Calculated volume per atom and net spin moment per atom for crystals that contain manganese

Listed below are 13 crystals that contain manganese together with their volume per atom and net spin moment per atom, each obtained from a vdW-DF-cx calculation in VASP.

```
crystal,volume per atom (Å³),net moment per atom (μB)
MnCo (Cmmm),10.761,1.606
MnAl2 (fluorite),16.750,0.892
MnCoIrSi (F-43m),12.257,1.253
MnCoRuSi (F-43m),11.802,1.000
MnW (Cmmm),13.418,0.615
MnFe2Co2Ni7 (P-4m2),10.727,1.320
MnAl (CsCl type),12.441,0.911
Mn2Fe4CoNi (Pmmm),11.098,2.017
TaMnAlRu (F-43m),13.834,0.233
MnFe2Co (Pmmm),10.937,1.980
MnFe2Ni (Pmmm),11.224,2.009
MnCo2Si (Heusler),10.815,1.249
BaMn2In2 (I4/mmm),25.020,0.000
```

The volume per atom ranges from 10.727 Å³ for MnFe2Co2Ni7 up to 25.020 Å³ for BaMn2In2. Taken as a whole, the table suggests that a smaller net spin moment per atom usually accompanies a larger volume per atom. An exception is Mn2Fe4CoNi compared with MnFe2Co2Ni7: although the volume per atom of Mn2Fe4CoNi is larger (11.098 Å³ against 10.727 Å³), its net spin moment per atom is larger (2.017 μB against 1.320 μB). Averaged over the 7 crystals that contain cobalt, the volume per atom is 11.200 Å³. For the remaining crystals the average is 15.448 Å³.